# Calculated electronic permittivity and volume per atom of crystals of space group C2/c

The table lists the electronic permittivity and volume per atom of 11 crystals of space group C2/c, calculated with PBEsol in the unnamed code. The mean atomic mass is not a result of the calculations but follows directly from the formula.

| crystal | mean atomic mass (u) | electronic relative permittivity | volume per atom (Å³) |
|---|---|---|---|
| Na3ClF2 | 24 | 2.163 | 15.88 |
| CaMgSi2O6 | 22 | 3.058 | 11.00 |
| CaCdSi2O6 | 30 | 3.292 | 12.15 |
| CaZnSi2O6 | 26 | 3.307 | 11.08 |
| NaNbO3 | 33 | 3.885 | 13.82 |
| NaLiNb2O6 | 31 | 3.961 | 13.09 |
| LiNbO3 | 30 | 4.296 | 11.94 |
| LaNbO4 | 49 | 4.931 | 13.58 |
| Ta2O5 | 63 | 5.664 | 11.97 |
| KSbS2 | 56 | 5.885 | 28.65 |
| BiO2 | 80 | 7.425 | 14.13 |

On the whole, a higher electronic permittivity goes with a higher mean atomic mass. LiNbO3 and NaNbO3 depart from this pattern. The electronic permittivity is higher for LiNbO3 (4.296) than for NaNbO3 (3.885), yet the mean atomic mass of LiNbO3, at 30 u, is lower than the 33 u found for NaNbO3. Among the crystals, 3 contain calcium. Their electronic permittivities average 3.219, those of the others 4.776.